What follows is a set of 11 crystals of three elements, with the formation energy, volume per atom and maximum atomic spin moment of each worked out by calculation with PBE in VASP.

| crystal | formation energy (eV/atom) | volume per atom (Å³) | max. spin moment of an atom (μB) |
|---|---|---|---|
| Hf2Ni3Si (P6_3/mmc) | -0.66 | 13.9 | 0.0 |
| KV6Au4 (Fddd) | 0.24 | 18.8 | 0.0 |
| HfMnPt (P-62c) | -0.55 | 17.4 | 3.3 |
| Fe3Ni20B6 (Fm-3m) | -0.23 | 9.8 | 3.1 |
| CaCoSb (Pmc2_1) | -0.47 | 20.7 | 0.7 |
| Ni9PdPt2 (P4/mmm) | -0.04 | 12.2 | 0.7 |
| Mn2Zn3Ga2 (Pnma) | -0.01 | 14.9 | 2.9 |
| CoNiPt (Imm2) | -0.08 | 12.6 | 1.9 |
| Fe2PCl (P-4m2) | 0.10 | 15.1 | 2.1 |
| Co3NiCu (Imm2) | 0.06 | 11.1 | 1.7 |
| Ni5BiAs (Fd-3m) | 0.05 | 13.9 | 0.0 |

No crystal in the table has a formation energy above that of KV6Au4, which comes to 0.24 eV/atom, and none falls below that of Hf2Ni3Si, at -0.66 eV/atom. Plotting the formation energy against the maximum atomic spin moment for these crystals would give a scatter with no clear trend.